# Calculated volume per atom and maximum zone-centre phonon frequency without LO shift for crystals of space group C2/m

The table lists the volume per atom and maximum zone-centre phonon frequency without LO shift of 12 crystals of space group C2/m, calculated with PET-MAD-S 1.6 in UPET 0.3.1.

```
crystal     volume per atom (Å³)  max. phonon at Γ, no LO shift (cm⁻¹)
Pb5SeS4                    27.30                                215.32
WCS                        11.74                                922.63
CdPd2Pt                    16.01                                205.84
Zr5C2N3                    12.52                                553.75
NbW2Mo3                    16.16                                233.60
Y2ScInN4                   13.30                                576.57
HfRu3N4                    10.29                                626.80
HfTi2C3                    10.99                                718.53
W5S8                       17.17                                431.42
Ba4P2ClF                   32.85                                241.58
Nb3Mo4                     16.69                                211.03
In2BiSbTe4                 33.17                                121.55
```

At 33.17 Å³, the volume per atom of In2BiSbTe4 is the largest in the table. That of HfRu3N4, at 10.29 Å³, is the smallest. The volume per atom mostly falls as the maximum zone-centre phonon frequency without LO shift rises across the table. One exception is Ba4P2ClF. It has a higher maximum zone-centre phonon frequency without LO shift than CdPd2Pt, 241.58 cm⁻¹ against 205.84 cm⁻¹, but a larger volume per atom, 32.85 Å³ against 16.01 Å³. For the 3 crystals that contain carbon, the mean volume per atom comes to 11.75 Å³. For the others it comes to 20.33 Å³.

The calculations do not establish that each of these crystals can be made, and some exist only on paper.